We calculated the density, Poisson's ratio, minimum optical phonon frequency and volume per atom of 9 crystals that contain tin with MACE-MPA-0 in MACE 0.3.16. The results are collected in the table.

```
crystal,structure,density (g/cm³),Poisson's ratio,min. optical phonon at Γ (cm⁻¹),volume per atom (Å³)
Li4Mg2SiSn,Cmm2,2.627,0.2309,57.4,17.64
Hf2SiSnO8,Imm2,7.608,0.2784,79.0,11.49
AlAgSnTe4,I-4,5.217,0.2821,39.6,34.74
Si3Ge9Sn4,Cm,4.935,0.3023,43.7,25.50
Zr3GeSn2,Cm,7.371,0.3486,51.2,21.92
Si3Sn5,P3m1,4.782,0.3592,17.1,29.42
AuPdSnBi,P3m1,11.157,0.3884,64.0,23.48
AuPdSn6Bi2,C2,8.950,0.4066,28.7,26.60
AuPdSn8,C222,8.194,0.4110,27.6,25.39
```

Crystals with a higher density mostly have a higher Poisson's ratio as well. Hf2SiSnO8 does not follow this tendency: its density is higher than that of Si3Sn5 (7.608 g/cm³ compared with 4.782 g/cm³), yet its Poisson's ratio is lower (0.2784 compared with 0.3592). Of the crystals listed, AuPdSn8 has the highest Poisson's ratio (0.4110) and Li4Mg2SiSn the lowest (0.2309).